All values in the table are calculated. They cover the elastic constant C11, bulk modulus and Young's modulus of 11 crystals that contain magnesium and come from PBEsol runs in Quantum ESPRESSO.

```
crystal    structure  C11 (GPa)  bulk modulus (GPa)  Young's modulus (GPa)
Mg2TeSe        I-42d      51.79                  42                     36
MgSe        wurtzite      68.87                  48                     39
MgHg       CsCl type      64.01                  56                     39
MgZn3Se4       I-42m      80.15                  61                     63
Ba2MgWS6       Fm-3m     101.91                  68                     68
MgC2          I4/mmm     103.38                  74                     91
SrMg2N2        P-3m1     195.07                  99                    178
MgNi2Sb      Heusler     157.01                 127                    123
MgGeO2          R-3m     212.63                 136                    164
MgB2          P6/mmm     434.55                 152                    293
Mg2ZnCdO4     P4/mmm     250.77                 160                    204
```

In most cases a crystal with a higher elastic constant C11 also has a higher Young's modulus. Not every pair fits. MgGeO2 has an elastic constant C11 of 212.63 GPa and SrMg2N2 one of 195.07 GPa, yet the Young's modulus of MgGeO2 (164 GPa) is lower than that of SrMg2N2 (178 GPa). Averaged over the 3 crystals that contain selenium, the Young's modulus is 46 GPa. For the others it is 145 GPa.